For 7 films that contain selenium I ran HSE06@PBE calculations in GPAW. The table shows the resulting band gap, ionisation energy and electron affinity. For the structures I used r2SCAN relaxations done in advance, with a different method from the one used here.

| crystal | crystal structure | film | band gap (eV) | ionisation energy (eV) | electron affinity (eV) |
|---|---|---|---|---|---|
| MgZnSeS(11-20) | P3m1 | 6.0 Å | 3.7 | 6.7 | 3.1 |
| Mg2SeS(110) | P4/mmm | 13.3 Å | 3.2 | 6.0 | 2.8 |
| ZnPbSeS(10-10) | P6_3mc | 10.2 Å | 1.9 | 5.7 | 3.9 |
| ZnCdSe2(11-20) | P3m1 | 4.1 Å | 3.3 | 6.7 | 3.4 |
| Pb2TeSe(001) | C2/m | 7.3 Å | 0.7 | 4.4 | 3.7 |
| MgPb2Te2Se(110) | I4mm | 6.3 Å | 1.1 | 4.8 | 3.7 |
| ZnCd2Se2S(100) | I-4m2 | 10.5 Å | 2.2 | 6.3 | 4.0 |

As a rough trend, the entries with a higher ionisation energy also have a larger band gap. One case that doesn't fit is ZnCd2Se2S(100) compared with Mg2SeS(110). The ionisation energy of ZnCd2Se2S(100) is 6.3 eV and that of Mg2SeS(110) is 6.0 eV, but the band gap of ZnCd2Se2S(100) (2.2 eV) is smaller than the 3.2 eV of Mg2SeS(110). MgZnSeS(11-20) has the largest band gap in the table at 3.7 eV, and Pb2TeSe(001) has the smallest band gap at 0.7 eV. Averaged over the 3 crystals that contain lead, the band gap is 1.2 eV. For the rest it is 3.1 eV.